Calculated values of Poisson's ratio and lattice parameter c for 8 crystals of the CdI2 type follow. Method: LDA. Program: SIESTA.

```
crystal  Poisson's ratio  c (Å)
HfSe2              0.204  5.961
NbS2               0.191  5.622
WS2                0.219  5.756
PtS2               0.208  4.460
ZrTe2              0.224  6.513
TiS2               0.203  5.426
ZrSe2              0.217  5.952
MgI2               0.256  6.698
```

In most cases, the Poisson's ratio is higher where the lattice parameter c is larger. HfSe2 has a larger lattice parameter c than WS2 (5.961 Å against 5.756 Å). Its Poisson's ratio is nevertheless lower: 0.204 against 0.219. Of the listed crystals, 4 contain sulfur. Their mean Poisson's ratio is 0.205, against 0.225 for the remainder. MgI2 has the highest Poisson's ratio in the table (0.256), and NbS2 has the lowest Poisson's ratio (0.191).